## Density of states near the Fermi level and work function for a set of films that contain gold

This table summarises the density of states near the Fermi level and work function of 8 films that contain gold. The values are not measured but were calculated with r2SCAN in the unnamed plane-wave code. The structures used here are those obtained from a previous relaxation with PBEsol.

| crystal | crystal structure | film | DOS within 0.2 eV of the Fermi level (states/eV per atom) | work function (eV) |
|---|---|---|---|---|
| AgAu5(110) | C2/m | 10.9 Å | 0.3 | 4.8 |
| AgAu(101) | P4/mmm | 14.1 Å | 0.2 | 4.7 |
| CuAu2Sn3(10-10) | P-3m1 | 3.7 Å | 0.5 | 4.5 |
| AuPdSn8(010) | C222 | 11.5 Å | 0.4 | 4.1 |
| Ag3Au11Pd4(110) | – | 8 Å, Pd at the surface | 0.3 | 4.8 |
| NiAuPd2(110) | – | 8 Å, Au at the surface | 0.9 | 5.2 |
| CuAuSn8(010) | C222 | 11.6 Å | 0.5 | 4.1 |
| CuAu5Sn6(100) | C2/m | 13.2 Å | 0.4 | 4.7 |

The density of states near the Fermi level is highest for NiAuPd2(110), at 0.9 states/eV per atom, and lowest for AgAu(101), at 0.2 states/eV per atom. No clear relation between the density of states near the Fermi level and the work function is evident in this table. Of the crystals in the table, 3 contain silver. Their mean density of states near the Fermi level is 0.3 states/eV per atom, while that of the remaining crystals is 0.5 states/eV per atom.